Table of mean nearest-neighbour distance and density for crystals of four elements

This table gives calculated mean nearest-neighbour distance and density for 14 crystals of four elements. The method is PBEsol, and the calculations were done in SIESTA 5.4.2. The mean atomic mass is not a calculated result. It follows from the chemical formula.

| crystal | structure | mean atomic mass (u) | mean nearest-neighbour distance (Å) | density (g/cm³) |
|---|---|---|---|---|
| CoNi2RuB4 | Pm | 40.1 | 1.9721 | 8.05 |
| TaNb2VO8 | Cmmm | 45.5 | 1.9820 | 6.69 |
| Ba2NbRuO6 | Pmmm | 56.5 | 2.1529 | 7.14 |
| TaNb2VN4 | P3m1 | 59.2 | 2.1680 | 9.67 |
| AlInAsP | R3m | 61.9 | 2.4829 | 4.21 |
| TiPbSO2 | P4/mmm | 63.8 | 2.2249 | 7.01 |
| Ti2Ni3PtSi2 | Pm | 65.4 | 2.4276 | 8.54 |
| CaAg2IN | P4/mmm | 79.3 | 2.4658 | 6.68 |
| ScNbCo2Sn2 | R3m | 82.2 | 2.5631 | 7.58 |
| Sr4Bi2PN | Amm2 | 101.7 | 2.8633 | 5.63 |
| Ba2ZrHfSe6 | P-3m1 | 101.8 | 2.8360 | 6.16 |
| K2CuSbI6 | Fm-3m | 102.5 | 3.0758 | 4.37 |
| Hg4TeSeS2 | P-4m2 | 134.1 | 2.6151 | 7.76 |
| Ag3Pt3SnSb | Pmm2 | 143.7 | 2.8367 | 13.68 |

Where the mean nearest-neighbour distance is larger, the mean atomic mass is mostly higher too. Not every crystal fits. Sr4Bi2PN has the larger mean nearest-neighbour distance (2.8633 Å, against 2.6151 Å for Hg4TeSeS2) but the lower mean atomic mass (101.7 u, against 134.1 u). K2CuSbI6 has the largest mean nearest-neighbour distance in the table, 3.0758 Å. The smallest mean nearest-neighbour distance belongs to CoNi2RuB4, at 1.9721 Å.